## Survey of change in volume per atom, distance to the site's neighbours and substitution energy in zinc-doped crystals

The table below lists the change in volume per atom, distance to the site's neighbours and substitution energy of 8 zinc-doped crystals, all calculated with PET-MAD-S 1.6 in UPET.

\begin{tabular}{lrrrrr}
\hline
crystal & crystal structure & defect & change in volume (\%) & mean distance to neighbours (Å) & substitution energy (eV) \\
\hline
TiAu & P4/nmm & Zn-doped, cell of 32 atoms & -0.468 & 2.969 & 0.6 \\
Al2InSb3 & Cm & Zn-doped, cell of 24 atoms & -0.373 & 2.652 & 0.4 \\
InAgO2 & R-3m & Zn-doped, cell of 28 atoms & -0.178 & 1.837 & -0.7 \\
GaAs & wurtzite & Zn-doped, cell of 48 atoms & -0.216 & 2.428 & 0.4 \\
InPt5P & P4/mmm & Zn-doped, cell of 28 atoms & -1.219 & 2.805 & 0.3 \\
Rh & fcc & Zn-doped, cell of 27 atoms & -0.059 & 2.686 & -0.6 \\
LiCuO & I4/mmm & Zn-doped, cell of 36 atoms & 1.385 & 2.033 & 2.2 \\
Al4Ni3Pt & Cmmm & Zn-doped, cell of 32 atoms & -0.231 & 2.734 & 1.7 \\
\hline
\end{tabular}

There is a general tendency for a larger distance to the site's neighbours to come with a smaller change in volume per atom, with some exceptions. Compare Zn-doped Rh with Zn-doped GaAs: the distance to the site's neighbours is larger for Zn-doped Rh (2.686 Å against 2.428 Å), while the change in volume per atom is larger (−0.059 % against −0.216 %). At the top of the range, the distance to the site's neighbours of Zn-doped TiAu is largest, at 2.969 Å. At the bottom sits Zn-doped InAgO2, with 1.837 Å.